# Status of the formation energy, density and lattice parameter a calculations for crystals of space group P2_13 that contain germanium

This report covers 6 crystals of space group P2_13 that contain germanium. For each of them I calculated the formation energy, density and lattice parameter a with PET-MAD-S 1.6 in UPET, and the table gives the values.

| crystal | formation energy (eV/atom) | density (g/cm³) | a (Å) |
|---|---|---|---|
| OsGe | 0.1105 | 14.7 | 4.913 |
| WGe | 0.1476 | 13.9 | 4.969 |
| PtGe | −0.2631 | 13.5 | 5.091 |
| RuGe | −0.2650 | 10.0 | 4.870 |
| MoGe | −0.0860 | 9.1 | 4.974 |
| BaPtGe | −1.0326 | 8.5 | 6.808 |

On the whole, a higher formation energy is mostly found in the crystals whose density is higher. The trend does not hold for OsGe and WGe. Although the density of OsGe is higher (14.7 g/cm³ compared with 13.9 g/cm³), its formation energy of 0.1105 eV/atom is lower than the 0.1476 eV/atom of WGe. Of the crystals in the table, OsGe has the highest density (14.7 g/cm³) and BaPtGe the lowest density (8.5 g/cm³).